The table below lists the ionisation energy and minimum direct gap of 11 films with (11-20) faces that contain antimony. All values were calculated with HSE06@PBE in GPAW 26.7.0. Before these calculations, the structures were relaxed with r2SCAN.

| crystal | crystal structure | film | ionisation energy (eV) | minimum direct gap (eV) |
|---|---|---|---|---|
| CsSbF6(11-20) | R-3 | 3.8 Å | 11.155 | 8.1 |
| PbSbAsO6(11-20) | P312 | 5.2 Å | 7.850 | 4.8 |
| NaSbO3(11-20) | R-3 | 5.3 Å | 8.062 | 4.1 |
| AlInSbP(11-20) | R3m | 4.3 Å | 5.685 | 2.4 |
| AlGaSbAs(11-20) | P3m1 | 4.2 Å | 5.703 | 2.3 |
| AlGa2Sb3(11-20) | P3m1 | 4.4 Å | 5.239 | 1.9 |
| Al2InSb3(11-20) | P3m1 | 8.9 Å | 5.089 | 1.8 |
| AlSb(11-20) | wurtzite | 6.5 Å | 5.405 | 1.6 |
| Al2SbP(11-20) | P3m1 | 14.3 Å | 5.027 | 1.6 |
| AlIn2Sb3(11-20) | P3m1 | 9.1 Å | 4.977 | 1.5 |
| InAlSb2(11-20) | R3m | 11.2 Å | 4.965 | 1.2 |

The minimum direct gap ranges from 1.2 eV for InAlSb2(11-20) to 8.1 eV for CsSbF6(11-20). Crystals with a larger minimum direct gap tend to have a higher ionisation energy as well.

One exception is Al2InSb3(11-20). Its minimum direct gap of 1.8 eV exceeds the 1.6 eV of AlSb(11-20), but its ionisation energy (5.089 eV) is lower than that of AlSb(11-20) (5.405 eV). Averaged over the 8 crystals that contain aluminium, the minimum direct gap is 1.8 eV. For the remaining crystals the mean is 5.7 eV.